## Results for crystals that contain cadmium: Poisson's ratio, shear modulus and elastic constant C11

This step of the workflow collects the Poisson's ratio, shear modulus and elastic constant C11 of 13 crystals that contain cadmium, each calculated with SevenNet-0 using SevenNet.

| crystal | Poisson's ratio | shear modulus (GPa) | C11 (GPa) |
|---|---|---|---|
| Cd3PbTe4 (R3m) | 0.389 | 8 | 43 |
| Cd8Te4SeS3 (P3m1) | 0.380 | 10 | 50 |
| Li2CdSnS4 (I-42m) | 0.305 | 15 | 50 |
| Cd6TeSeS4 (P3m1) | 0.367 | 13 | 64 |
| LaCeCd3Pb3 (P-4m2) | 0.358 | 16 | 66 |
| CdSiAs2 (I-42d) | 0.363 | 17 | 79 |
| Al3GaCd4As4S4 (R3m) | 0.349 | 18 | 80 |
| CsCdF3 (cubic perovskite) | 0.310 | 23 | 93 |
| Cd2SeS (R-3m) | 0.344 | 23 | 97 |
| ZnCdO2 (R3m) | 0.389 | 26 | 144 |
| Cd2Ge2N3Cl3 (R3) | 0.353 | 20 | 159 |
| Mn2CdO4 (I4_1/a) | 0.383 | 34 | 182 |
| CdFeCo2 (Heusler) | 0.391 | 41 | 204 |

The Poisson's ratio ranges from 0.305 for Li2CdSnS4 to 0.391 for CdFeCo2. The values in the table do not show any clear tendency linking the elastic constant C11 with the Poisson's ratio.